Take 6 crystals that contain oxygen. Their effective hole mass and band gap were worked out with rev-vdW-DF2 in VASP, and that is what the table shows. Before any of this, the structures had been relaxed with a different method, PBEsol. Keep in mind that the mean atomic mass is fixed by the formula and isn't calculated.

| crystal | hole mass (mₑ) | mean atomic mass (u) | band gap (eV) |
|---|---|---|---|
| Sc2GaInO6 (P-3m1) | 0.708 | 37.04 | 2.21 |
| HfTiPb2O6 (R3m) | 0.625 | 73.68 | 2.57 |
| HfTiPb2O6 (P4mm) | 0.535 | 73.68 | 2.46 |
| KBiO2 (R-3m) | 2.116 | 70.02 | 0.93 |
| SiGe2SnO8 (Immm) | 1.358 | 35.00 | 1.96 |
| ScTaPb2O6 (Amm2) | 0.584 | 73.63 | 2.85 |

If you run down the column, ScTaPb2O6 has the largest band gap at 2.85 eV, and KBiO2 has the smallest at 0.93 eV. If you sort by band gap, the effective hole masses tend to drop as you go, so a larger band gap mostly goes with a smaller effective hole mass. Compare HfTiPb2O6 (R3m) with HfTiPb2O6 (P4mm). The band gap is larger for HfTiPb2O6 (R3m) (2.57 eV against 2.46 eV), but the effective hole mass of HfTiPb2O6 (R3m) is larger (0.625 mₑ against 0.535 mₑ). If you split the table, the 3 crystals that contain lead come to a mean band gap of 2.63 eV, and the rest to 1.70 eV.